A table of mean nearest-neighbour distance, electron affinity, ionisation energy and surface energy for films that contain zinc

We start with a table of 11 films that contain zinc. Its columns show the mean nearest-neighbour distance, electron affinity, ionisation energy and surface energy, each calculated with SIESTA at the WC level.

| crystal | crystal structure | film | mean nearest-neighbour distance (Å) | electron affinity (eV) | ionisation energy (eV) | surface energy (J/m²) |
|---|---|---|---|---|---|---|
| MgZn2N2(11-20) | P-3m1 | 6.6 Å | 1.9013 | 3.5 | 4.2 | 1.77 |
| ZnSnF6(10-10) | R-3 | 7.6 Å | 1.9560 | 6.2 | 8.0 | 0.77 |
| ZnF2(110) | rutile | 6.7 Å | 1.9736 | 4.9 | 8.6 | 0.50 |
| ZnSnTeC(11-20) | R3m | 3.8 Å | 2.1583 | 3.8 | 5.1 | 0.52 |
| ZnS(10-10) | wurtzite | 6.6 Å | 2.2702 | 3.4 | 6.0 | 0.54 |
| CdZnS2(11-20) | R3m | 4.0 Å | 2.3209 | 3.3 | 6.0 | 0.43 |
| Zn2TeS(11-20) | R3m | 4.0 Å | 2.3624 | 2.9 | 5.8 | 0.29 |
| LiZnP(110) | half-Heusler | 18.3 Å | 2.4491 | 2.9 | 4.0 | 0.78 |
| Li2ZnCdP2(11-20) | R3m | 6.3 Å | 2.4742 | 3.4 | 4.2 | 0.74 |
| ZnCdTeSe(11-20) | R3m | 4.4 Å | 2.5066 | 3.2 | 5.6 | 0.33 |
| NaZnSb(100) | P4/nmm | 11.0 Å | 2.8259 | 3.3 | 3.4 | 0.51 |

There is a tendency here: the larger the mean nearest-neighbour distance, the smaller the electron affinity. It does not hold for every pair. Compare NaZnSb(100) with Zn2TeS(11-20). Although NaZnSb(100) has the larger mean nearest-neighbour distance of the two (2.8259 Å and 2.3624 Å), its electron affinity of 3.3 eV is larger than the 2.9 eV of Zn2TeS(11-20).